Data memo: minimum direct gaps of crystals of three elements

Scope: 6 crystals of three elements. Quantities: minimum direct gaps. Method: RPBE, run in ABINIT 10.8.3. Before these calculations, all structures had been relaxed with r2SCAN. Mean atomic mass is derived from the formula, not from the calculations.

| crystal | minimum direct gap (eV) | mean atomic mass (u) |
|---|---|---|
| Si2GeO6 (C2) | 5.2 | 24.98 |
| TiSi2O6 (C2) | 4.4 | 22.23 |
| Si2SnO6 (C2) | 3.8 | 30.10 |
| BaTiO3 (I4/m) | 2.8 | 46.64 |
| KTaO3 (cubic perovskite) | 2.8 | 53.61 |
| NaNbN2 (R-3m) | 1.4 | 35.98 |

As a rule, the mean atomic mass is lower for the crystals whose minimum direct gap is larger. Compare KTaO3 and NaNbN2. The minimum direct gap is 2.8 eV for KTaO3 and 1.4 eV for NaNbN2, and the mean atomic mass is 53.61 u for KTaO3 and 35.98 u for NaNbN2. The crystal with the larger minimum direct gap thus has the higher mean atomic mass, against the tendency. Averaged over the 3 crystals that contain silicon, the minimum direct gap is 4.5 eV. Over the remaining crystals it is 2.3 eV.